### Computed densities for crystals of space group R-3m

The table lists densities for 14 crystals of space group R-3m, calculated with PBEsol in VASP 6.6.1. The mass column is derived from the formula alone.

| crystal | mean atomic mass (u) | density (g/cm³) |
|---|---|---|
| Sc3NO3 | 28.1 | 3.78 |
| Ca3As2O8 | 30.6 | 4.04 |
| Ti2AlC | 33.7 | 4.08 |
| Na2TaMn3O8 | 37.1 | 5.21 |
| TaNb2B6 | 48.0 | 8.77 |
| Ni4SiGe | 55.9 | 7.38 |
| Nb4WSi5 | 69.6 | 7.08 |
| Al2HgSe2 | 82.5 | 5.13 |
| Sr2TeS | 83.7 | 4.46 |
| LiAl2AuPd4 | 85.4 | 10.04 |
| TlAgO2 | 86.1 | 8.85 |
| ScCuTe2 | 90.9 | 6.51 |
| InPd | 110.6 | 10.35 |
| Tl4AsF | 151.9 | 9.90 |

The table shows a tendency for density to follow mean atomic mass. Crystals with a higher mean atomic mass mostly have a higher density. An exception: Sr2TeS has a higher mean atomic mass than TaNb2B6 (83.7 u, 48.0 u), while its density of 4.46 g/cm³ is lower than the 8.77 g/cm³ of TaNb2B6. Despite heavier atoms, Sr2TeS is less dense than TaNb2B6. Its atoms take up more room, 31.1 Å³ per atom against 9.1 Å³. With density equal to mean atomic mass over volume per atom, that explains the difference. The highest density in the table belongs to InPd (10.35 g/cm³), the lowest to Sc3NO3 (3.78 g/cm³).